Calculated density of states near the Fermi level, density and mean nearest-neighbour distance of crystals of space group Pmmm that contain tellurium

The following table holds results for 14 crystals of space group Pmmm that contain tellurium, namely their density of states near the Fermi level, density and mean nearest-neighbour distance. These were computed with PBEsol in VASP. The mean atomic mass follows from the formula of each crystal, so it is known before any calculation is run.

| crystal | DOS within 0.2 eV of the Fermi level (states/eV per atom) | mean atomic mass (u) | density (g/cm³) | mean nearest-neighbour distance (Å) |
|---|---|---|---|---|
| Na6SiTe | 0.266 | 37 | 1.637 | 2.904 |
| K6SiTe | 0.504 | 49 | 1.497 | 3.353 |
| CaCuTeO | 0.437 | 62 | 4.632 | 2.354 |
| Zn2Cd2TeS3 | 0.175 | 72 | 6.024 | 2.627 |
| Cd2Ge2TeS3 | 0.122 | 74 | 5.785 | 2.717 |
| Mg3SnTe2Se2 | 0.069 | 76 | 5.065 | 2.859 |
| Mg3PtTe2Se2 | 0.321 | 85 | 6.329 | 2.737 |
| Cd4TeSeS2 | 0.168 | 90 | 6.681 | 2.771 |
| Cd3SnTe2Se2 | 0.166 | 109 | 7.035 | 2.930 |
| GaIn3Te4 | 0.444 | 116 | 6.818 | 3.021 |
| Hg4TeSeS2 | 0.454 | 134 | 9.743 | 2.789 |
| PdPtTe2 | 0.174 | 139 | 8.782 | 2.593 |
| Hg3SnTe2Se2 | 0.297 | 142 | 9.113 | 2.929 |
| CdHg2SnTe4 | 0.371 | 143 | 8.491 | 3.018 |

As a general tendency, the mean atomic mass and the density rise together: crystals whose mean atomic mass is higher usually have a higher density. Hg4TeSeS2 and CdHg2SnTe4 are one counterexample. The mean atomic mass of CdHg2SnTe4 (143 u) is higher than that of Hg4TeSeS2 (134 u), but the density of CdHg2SnTe4 (8.491 g/cm³) is lower than that of Hg4TeSeS2 (9.743 g/cm³). The atoms of CdHg2SnTe4 are heavier than those of Hg4TeSeS2, yet CdHg2SnTe4 is less dense. The reason is the volume per atom, which is 27.94 Å³ for CdHg2SnTe4 and 22.86 Å³ for Hg4TeSeS2. Since density is the mean atomic mass divided by this volume, the extra room outweighs the heavier atoms.